The following table contains the density of states near the Fermi level and defect formation energy of 8 point defects in crystals that contain carbon. None of the values are measured. They were obtained from calculations with r2SCAN in GPAW.

| crystal | crystal structure | defect | DOS within 0.4 eV of the Fermi level (states/eV per atom) | defect formation energy (eV) |
|---|---|---|---|---|
| TaVC | P3m1 | Ta-on-V antisite, cell of 27 atoms | 0.4 | -0.12 |
| MoSiC2 | P-4m2 | Si-on-Mo antisite, cell of 32 atoms | 0.6 | -1.68 |
| TiVC2 | R-3m | C interstitial, cell of 29 atoms | 0.3 | 3.31 |
| Zr2TaC | P6_3/mmc | C vacancy, cell of 31 atoms | 0.8 | 2.26 |
| YCI | – | I vacancy, sheet, cell of 23 atoms | 0.3 | 2.98 |
| Zr2CS | P6_3/mmc | Zr vacancy, cell of 31 atoms | 0.2 | 4.56 |
| Hf2InC | P6_3/mmc | Hf-on-In antisite, cell of 32 atoms | 0.4 | 1.65 |
| HfTa2C3 | P-3m1 | Hf vacancy, cell of 23 atoms | 0.2 | 5.96 |

A higher defect formation energy usually goes together with a lower density of states near the Fermi level in this table. A case that does not fit is that of the C vacancy in Zr2TaC and the Ta-on-V antisite in TaVC. The defect formation energy is 2.26 eV for the C vacancy in Zr2TaC and -0.12 eV for the Ta-on-V antisite in TaVC, and the density of states near the Fermi level is 0.8 states/eV per atom and 0.4 states/eV per atom, so the crystal with the higher defect formation energy here has the higher density of states near the Fermi level. Each defect is taken to be neutral, and its energy is computed for atoms exchanged with the pure elements.